# Maximum atomic spin moment and mean nearest-neighbour distance for a set of crystals of space group Pm that contain platinum

Below are 7 crystals of space group Pm that contain platinum with their maximum atomic spin moment and mean nearest-neighbour distance. Each value was calculated in VASP 6.6.1 with PBE.

| crystal | max. spin moment of an atom (μB) | mean nearest-neighbour distance (Å) |
|---|---|---|
| FeCoNi8PdPt | 2.9 | 2.466 |
| Co2Ni8PdPt | 1.9 | 2.459 |
| Fe6Co2Ni3Pt | 2.7 | 2.498 |
| Fe3Ni5PdPt3 | 3.1 | 2.538 |
| CoPtRu2Si4 | 0.4 | 2.382 |
| MnFe4Co3Pt2 | 3.4 | 2.475 |
| Fe2CoNiPt3Rh | 3.1 | 2.621 |

The largest maximum atomic spin moment belongs to MnFe4Co3Pt2 (3.4 μB). The smallest maximum atomic spin moment belongs to CoPtRu2Si4 (0.4 μB). In most cases, the mean nearest-neighbour distance is larger where the maximum atomic spin moment is larger. This is a tendency, not a rule. Compare MnFe4Co3Pt2 and Fe3Ni5PdPt3. MnFe4Co3Pt2 has the larger maximum atomic spin moment, 3.4 μB against 3.1 μB. But its mean nearest-neighbour distance is smaller, 2.475 Å against 2.538 Å.